## Distance to the site's neighbours and change in volume per atom in a set of point defects in crystals that contain silicon

The following table holds calculated values. It gives the distance to the site's neighbours and change in volume per atom for 8 point defects in crystals that contain silicon. The calculations used MACE-MPA-0 in MACE 0.3.16.

\begin{tabular}{lrrrr}
\hline
crystal & crystal structure & defect & mean distance to neighbours (Å) & change in volume (\%) \\
\hline
BaSi2 & P6/mmm & Sr-doped, cell of 36 atoms & 3.423 & -0.79 \\
ThCu2Si2 & I4/mmm & Sr-doped, cell of 25 atoms & 3.199 & 0.75 \\
SiSn & P3m1 & Pb-doped, cell of 24 atoms & 2.847 & 0.38 \\
Si3Ge2Sn & P3m1 & Bi-doped, +1\% biaxial strain in the (0001) plane, cell of 24 atoms & 2.675 & 1.05 \\
CdCu2SiTe4 & I-42m & Sb-doped, cell of 32 atoms & 2.644 & -0.17 \\
SiGe2 & P3m1 & 12.5\% In & 2.587 & 4.45 \\
AlCuSiSe4 & Ama2 & Mg-doped, cell of 42 atoms & 2.548 & 2.08 \\
CoNiSi4 & Pmmn & Al-doped, cell of 24 atoms & 2.496 & 3.47 \\
\hline
\end{tabular}

The distance to the site's neighbours ranges from 2.496 Å for Al-doped CoNiSi4 to 3.423 Å for Sr-doped BaSi2. Where the distance to the site's neighbours is larger, the change in volume per atom is usually smaller. Sr-doped ThCu2Si2 and Sb-doped CdCu2SiTe4 go against this tendency. The distance to the site's neighbours of Sr-doped ThCu2Si2 is larger, at 3.199 Å against 2.644 Å. Yet its change in volume per atom is larger, at 0.75 % against -0.17 %.